**Calculated lattice parameter b, lattice parameter c and mean nearest-neighbour distance for crystals of space group Amm2 that contain silver**

Here are 7 crystals of space group Amm2 that contain silver. For each I give the lattice parameter b, lattice parameter c and mean nearest-neighbour distance as I calculated them at the vdW-DF-C09 level with SIESTA 5.4.2.

| crystal | b (Å) | c (Å) | mean nearest-neighbour distance (Å) |
|---|---|---|---|
| AgBiS2 | 3.6978 | 12.37 | 2.6448 |
| La2Al4Ag3Au3 | 5.4091 | 9.77 | 2.7783 |
| Zn3Ag5 | 5.6573 | 9.57 | 2.7516 |
| La2Al4Ag3Pd3 | 5.3758 | 9.55 | 2.7344 |
| La2Al4Cu3Ag3 | 5.4050 | 9.37 | 2.7067 |
| La2Al4Ni3Ag3 | 5.3622 | 9.29 | 2.6307 |
| In2Cu3Ag | 4.5809 | 9.04 | 2.6604 |

Of all the crystals here, Zn3Ag5 has the largest lattice parameter b, 5.6573 Å, and AgBiS2 the smallest lattice parameter b, 3.6978 Å. As far as I can see, lattice parameter b and mean nearest-neighbour distance tend to rise together here. An exception I noticed is Zn3Ag5: its lattice parameter b of 5.6573 Å is above the 5.4091 Å of La2Al4Ag3Au3, but its mean nearest-neighbour distance, 2.7516 Å, is smaller than the 2.7783 Å I get for La2Al4Ag3Au3. For the 4 crystals that contain lanthanum I get a mean lattice parameter b of 5.3880 Å, against 4.6453 Å for all the others.